Density of states near the Fermi level and surface energy of films with (101) faces

We report the density of states near the Fermi level and surface energy of 10 films with (101) faces. The values were obtained from PBE calculations in Quantum ESPRESSO 7.5.

| crystal | crystal structure | film | DOS within 0.2 eV of the Fermi level (states/eV per atom) | surface energy (J/m²) |
|---|---|---|---|---|
| TiH2(101) | I4/mmm | 5.1 Å | 0.7 | 1.3 |
| MoN(101) | I4/mmm | 5.5 Å | 0.8 | 1.9 |
| BaMn2As2(101) | I4/mmm | 11.2 Å | 0.6 | 0.8 |
| Zr2Al(101) | I4/mcm | 4.2 Å | 1.5 | 1.7 |
| PdPb2(101) | I4/mcm | 9.1 Å | 0.6 | 0.5 |
| Ca3Cu2Cl2O4(101) | I4/mmm | 3.8 Å | 0.3 | 0.7 |
| Co2NiSi6(101) | I4/mmm | 7.4 Å | 0.5 | 1.6 |
| Ta2Co(101) | I4/mcm | 7.7 Å | 1.1 | 2.8 |
| Sn(101) | I4_1/amd | 11.3 Å | 0.5 | 0.4 |
| WSi2(101) | I4/mmm | 6.0 Å | 0.7 | 2.2 |

Across the table, the surface energy spans from 0.4 J/m² for Sn(101) up to 2.8 J/m² for Ta2Co(101). On the whole, the density of states near the Fermi level and the surface energy rise together, with a higher density of states near the Fermi level mostly matching a higher surface energy. BaMn2As2(101) and Co2NiSi6(101) run against this tendency. BaMn2As2(101) has the higher density of states near the Fermi level of the two (0.6 states/eV per atom against 0.5 states/eV per atom), yet its surface energy is lower (0.8 J/m² against 1.6 J/m²). The same kind of deviation occurs for Zr2Al(101) and WSi2(101). Zr2Al(101) shows the higher density of states near the Fermi level of the two, 1.5 states/eV per atom compared with 0.7 states/eV per atom. Its surface energy is still lower than that of WSi2(101), 1.7 J/m² compared with 2.2 J/m².